The values of volume per atom and band gap shown here for 14 crystals of three elements come from PBE calculations carried out in ABINIT 10.8.3. Calculations with PBE generally underestimate band gaps compared with measurement.

```
crystal      structure  volume per atom (Å³)  band gap (eV)
ZrSiO4           F-43m                  23.7           4.91
Al5InN6             Cm                  11.5           2.54
ScInO3        P6_3/mmc                  13.2           2.22
CsGeCl3            R3m                  33.7           2.09
ScCuS2            P3m1                  18.4           0.87
BaLiAs           P-6m2                  27.3           0.63
VAlO4            I-4m2                  10.5           0.57
SrGeN2          P4/nmm                  14.3           0.00
TiZnAg2        Heusler                  16.6           0.00
Sc2Te2Se         P-6m2                  30.9           0.00
Mn3GaC           Pm-3m                  11.1           0.00
MgCdAg2         P4/mmm                  19.0           0.00
RuWSi     half-Heusler                  16.5           0.00
Ti2NbGe6          C222                  16.2           0.00
```

In this set, VAlO4 has the smallest volume per atom, at 10.5 Å³, and CsGeCl3 the largest volume per atom, at 33.7 Å³. There is no clear trend linking the volume per atom to the band gap in this set.